Here are 9 crystals that contain niobium, each with its volume per atom and elastic constant C13. None of these numbers is measured. They come from PET-OMat-S calculations that I ran in UPET 0.3.1.

```
crystal     structure  volume per atom (Å³)  C13 (GPa)
TaNb4N5         P-6m2                  11.1        151
HfNbSi2          R-3m                  18.1        114
Ta2NbP3         P-3m1                  16.3        149
Hf3TiNb2N6      P-3m1                  11.2        202
K3NbSe4           R3c                  34.0          9
NaNbS2       P6_3/mmc                  18.2         38
TiNb3C2N2       P-6m2                  10.8        156
Nb8GaNi2Si       P422                  16.4        130
NbCrW2AsP        P4mm                  15.1         96
```

As a rule of thumb, the elastic constant C13 and the volume per atom pull in opposite directions here: where the elastic constant C13 is higher, the volume per atom tends to be smaller. Nb8GaNi2Si and NbCrW2AsP break the pattern. With 130 GPa, Nb8GaNi2Si has the higher elastic constant C13 (against 96 GPa for NbCrW2AsP), while its volume per atom of 16.4 Å³ is larger than the 15.1 Å³ of NbCrW2AsP.

The 3 crystals that contain nitrogen average 11.0 Å³ in volume per atom. The remaining ones average 19.7 Å³. Of all the crystals in the table, K3NbSe4 has the largest volume per atom, 34.0 Å³. The smallest volume per atom, 10.8 Å³, belongs to TiNb3C2N2.